Summary: density and mean nearest-neighbour distance of crystals that contain sulfur

Using VASP 6.6.1 with PBEsol, I calculated the density and mean nearest-neighbour distance of 16 crystals that contain sulfur, and these are the values.

\begin{tabular}{lrr}
\hline
crystal & density (g/cm³) & mean nearest-neighbour distance (Å) \\
\hline
Cd12Te2SeS9 (P31m) & 5.146 & 2.55 \\
CdGeS2 (I4/mcm) & 4.098 & 2.43 \\
ZnCd2HgS4 (Cm) & 5.477 & 2.41 \\
Si3SnS8 (Pmmm) & 3.385 & 2.29 \\
Ge2Bi2Te3SeS (Cm) & 6.740 & 2.73 \\
Y8BiSb3S6 (P-6m2) & 5.120 & 2.79 \\
MgZn3S4 (Pm-3m) & 4.464 & 2.53 \\
HfTiS4 (Pc) & 5.481 & 2.42 \\
ZnPbS2 (I4/mcm) & 6.898 & 2.55 \\
Pb5Te2SeS2 (I4mm) & 7.996 & 2.93 \\
NaBiS2 (Fdd2) & 5.356 & 2.76 \\
NaBiS2 (P4/mmm) & 5.495 & 2.75 \\
TiS2 (I-42d) & 2.574 & 2.26 \\
Li4SeS3 (P3m1) & 2.546 & 2.40 \\
Y3Sb2S (P-3m1) & 5.832 & 2.92 \\
Pb8SeS7 (P2/m) & 7.812 & 2.95 \\
\hline
\end{tabular}

Most crystals with a larger mean nearest-neighbour distance also have a higher density. Y8BiSb3S6 and ZnPbS2 go against this. Y8BiSb3S6 has the larger mean nearest-neighbour distance of the two (2.79 Å against 2.55 Å), but its density of 5.120 g/cm³ is lower than the 6.898 g/cm³ of ZnPbS2. Cd12Te2SeS9 and HfTiS4 are a further exception: Cd12Te2SeS9 has the larger mean nearest-neighbour distance (2.55 Å against 2.42 Å), yet its density is lower than that of HfTiS4 (5.146 g/cm³ against 5.481 g/cm³). MgZn3S4 and ZnPbS2 are almost equal in mean nearest-neighbour distance, at 2.53 Å and 2.55 Å. Their densities, 4.464 g/cm³ and 6.898 g/cm³, are clearly apart. Pb8SeS7 has the largest mean nearest-neighbour distance in the table (2.95 Å), and TiS2 has the smallest mean nearest-neighbour distance (2.26 Å).